For 9 crystals of two elements I computed bulk modulus, density of states near the Fermi level and longitudinal speed of sound at the rev-vdW-DF2 level in CP2K. The table gives the values. Unlike the other values, the mean atomic mass follows from the formula alone.

```
crystal              mean atomic mass (u)  bulk modulus (GPa)  DOS within 0.2 eV of the Fermi level (states/eV per atom)  longitudinal speed of sound (km/s)
NbN (NiAs type)                        53               312.2                                                        0.3                                8.32
HfN (rock salt)                        96               277.9                                                        0.3                                6.01
PtSi2 (Pnnm)                           84               149.8                                                        0.3                                5.37
ScCu (CsCl type)                       54                94.0                                                        0.7                                5.30
WC (wurtzite)                          98               272.7                                                        0.2                                5.25
LuAl2 (cubic Laves)                    76                85.7                                                        0.6                                5.06
LaH2 (fluorite)                        47                70.0                                                        0.3                                4.70
RuBi2 (Pnnm)                          173                90.5                                                        0.3                                3.78
PdPb (NiAs type)                      157                78.5                                                        0.5                                3.12
```

The largest value of longitudinal speed of sound in this set, 8.32 km/s, is that of NbN. The smallest, 3.12 km/s, is that of PdPb. On the whole, a higher longitudinal speed of sound goes with a higher bulk modulus in this table. An exception is PtSi2: its longitudinal speed of sound (5.37 km/s) is higher than that of WC (5.25 km/s), yet its bulk modulus (149.8 GPa) is lower than that of WC (272.7 GPa). A pair with similar longitudinal speed of sound but distinct bulk modulus is ScCu (5.30 km/s, 94.0 GPa) and WC (5.25 km/s, 272.7 GPa).